Calculated shear modulus, density and elastic constant C44 of crystals that contain vanadium

The following values of the shear modulus, density and elastic constant C44 refer to 11 crystals that contain vanadium and were obtained from PET-OMAD-S calculations performed with UPET 0.3.1.

\begin{tabular}{lrrrr}
\hline
crystal & structure & shear modulus (GPa) & density (g/cm³) & C44 (GPa) \\
\hline
Li2TaVSe6 & R3 & 16.12 & 5.9 & 11 \\
NbV5C3 & P31m & 85.58 & 6.4 & 58 \\
V6PN2 & P312 & 98.47 & 5.9 & 130 \\
V2AlC & R-3m & 74.14 & 5.0 & 53 \\
Ba2ScVN4 & P4mm & 40.89 & 5.6 & 33 \\
V3Al2WC2 & P3m1 & 118.24 & 7.1 & 136 \\
Na3VTe4 & P-43m & 1.42 & 2.5 & 0 \\
VSiGe & I4mm & 114.81 & 6.3 & 155 \\
VMoC & I-4m2 & 79.69 & 7.6 & 75 \\
Nb4VC5 & R-3m & 150.17 & 7.6 & 183 \\
VPO4 & I4\_1/a & 70.15 & 4.7 & 66 \\
\hline
\end{tabular}

Crystals with a higher shear modulus tend, on the whole, to have a higher elastic constant C44 as well. NbV5C3 and VMoC illustrate that the relation is not strict: NbV5C3 has the higher shear modulus of the two (85.58 GPa against 79.69 GPa), yet the lower elastic constant C44 (58 GPa against 75 GPa). Among the crystals listed, Nb4VC5 has the highest shear modulus, at 150.17 GPa, and Na3VTe4 the lowest, at 1.42 GPa. Whether each of these crystals can actually be synthesized is not shown by such calculations. Some are known only as hypothetical structures.